### Films with (110) faces that contain selenium, calculated ionisation energy and band gap

For 13 films with (110) faces that contain selenium, the ionisation energy and band gap below were calculated with PBE using Quantum ESPRESSO 7.5.

| crystal | crystal structure | film | ionisation energy (eV) | band gap (eV) |
|---|---|---|---|---|
| CaSe(110) | rock salt | 4.2 Å | 5.0 | 2.54 |
| ZnBeSe2(110) | I-42d | 9.7 Å | 5.9 | 2.49 |
| Na2Se(110) | antifluorite | 14.5 Å | 4.6 | 1.93 |
| GaCuSe2(110) | I-42d | 4.0 Å | 5.5 | 1.78 |
| GeSe2(110) | I-42d | 15.0 Å | 6.1 | 1.41 |
| Cd2TeSe(110) | – | 9 Å, Se at the surface | 5.4 | 1.11 |
| CdSe(110) | – | 13 Å, Se at the surface | 5.7 | 1.09 |
| Cd3Se2S(110) | – | 13 Å, S at the surface | 5.7 | 1.05 |
| Pb6SeS5(110) | P2/m | 7.4 Å | 5.1 | 0.99 |
| Cd3TeSe2(110) | – | 13 Å, Te at the surface | 5.3 | 0.88 |
| ZnSe2(110) | Pa-3 | 9.0 Å | 5.2 | 0.86 |
| AlCuSe2(110) | I-42d | 6.0 Å | 5.5 | 0.76 |
| HgSe(110) | zinc blende | 6.6 Å | 5.3 | 0.64 |

No clear link between ionisation energy and band gap appears here.